Table of band gaps for crystals that contain gallium

The table covers 6 crystals that contain gallium. Their band gaps were obtained from calculations with r2SCAN in the unnamed plane-wave code. Geometries were taken from a prior relaxation with PBEsol. Unlike the other columns, the mean atomic mass does not come from the calculations but from the formula.

```json
[
  {"crystal": "Ga2O3", "structure": "C2/m", "band gap (eV)": 2.97, "mean atomic mass (u)": 37},
  {"crystal": "YAl6GaIn4N12", "structure": "P1", "band gap (eV)": 2.07, "mean atomic mass (u)": 39},
  {"crystal": "AlGa2In3As6", "structure": "P3m1", "band gap (eV)": 0.33, "mean atomic mass (u)": 80},
  {"crystal": "CeGaNi2As", "structure": "I4mm", "band gap (eV)": 0.00, "mean atomic mass (u)": 80},
  {"crystal": "Al3GaTe4", "structure": "I-42m", "band gap (eV)": 0.00, "mean atomic mass (u)": 83},
  {"crystal": "AlGaIn2Sb4", "structure": "P3m1", "band gap (eV)": 0.00, "mean atomic mass (u)": 102}
]
```

Mean atomic mass and band gap mostly move in opposite directions in this set.